Debye temperature, formation energy and shear modulus for a set of crystals of space group Fmmm that contain nickel

For this exercise I calculated the Debye temperature, formation energy and shear modulus of 9 crystals of space group Fmmm that contain nickel with PET-OMat-S, running UPET, and collected the results in the table below. The mean atomic mass in the table is not a result of the calculations. It follows from the formula alone.

```
crystal	elastic Debye temperature (K)	formation energy (eV/atom)	shear modulus (GPa)	mean atomic mass (u)
Al2Ni3Pt3	360.97	-0.6123	84	101.9
Hf3Co4Ni2Si6	442.69	-0.7466	87	70.5
MnFe4Co6Ni5	437.66	-0.0144	75	57.8
MnFe3Co2Ni2	398.43	-0.0089	60	57.2
Fe3Ni2	399.77	0.0049	60	57.0
Mn5Fe4Co6Ni	512.43	0.0302	103	56.9
Mn7FeNi8	342.29	-0.0494	42	56.9
Fe4Ni	396.98	0.0009	59	56.4
CoNiB	595.36	-0.2604	111	42.8
```

The Debye temperature ranges from 342.29 K for Mn7FeNi8 up to 595.36 K for CoNiB. On the whole, shear modulus rises with Debye temperature in this table, though not in every case.

Not every pair fits. The shear modulus of Fe3Ni2 is lower than that of Al2Ni3Pt3 (60 GPa against 84 GPa), although the Debye temperature of Fe3Ni2 is higher (399.77 K against 360.97 K). A mean Debye temperature of 477.31 K holds for the 5 crystals that contain cobalt, and one of 375.00 K for all others.

Whether all of these crystals can be made is not something these calculations show. Some of them exist only on paper.